# Crystals of space group I4/m that contain tungsten, calculated density of states near the Fermi level and volume per atom

VASP calculations with PBEsol provided the density of states near the Fermi level and volume per atom of the 7 crystals of space group I4/m that contain tungsten in the table.

```json
[
  {"crystal": "CuWPb2Se6", "DOS within 0.2 eV of the Fermi level (states/eV per atom)": 0.698, "volume per atom (Å³)": 23.1},
  {"crystal": "VW4N5", "DOS within 0.2 eV of the Fermi level (states/eV per atom)": 0.542, "volume per atom (Å³)": 9.9},
  {"crystal": "Sr2CoWO6", "DOS within 0.2 eV of the Fermi level (states/eV per atom)": 0.460, "volume per atom (Å³)": 12.1},
  {"crystal": "Ni4W", "DOS within 0.2 eV of the Fermi level (states/eV per atom)": 0.906, "volume per atom (Å³)": 11.3},
  {"crystal": "Ba2CuWO6", "DOS within 0.2 eV of the Fermi level (states/eV per atom)": 0.133, "volume per atom (Å³)": 13.2},
  {"crystal": "CuWPb2S6", "DOS within 0.2 eV of the Fermi level (states/eV per atom)": 0.571, "volume per atom (Å³)": 20.1},
  {"crystal": "Sr2CuWO6", "DOS within 0.2 eV of the Fermi level (states/eV per atom)": 0.303, "volume per atom (Å³)": 12.3}
]
```

CuWPb2Se6 has the largest volume per atom in the table, 23.1 Å³. The smallest value, 9.9 Å³, belongs to VW4N5. The density of states near the Fermi level does not vary in any consistent way with the volume per atom among these crystals. The 4 crystals in the table that contain copper differ in mean volume per atom from the others: 17.2 Å³ compared with 11.1 Å³.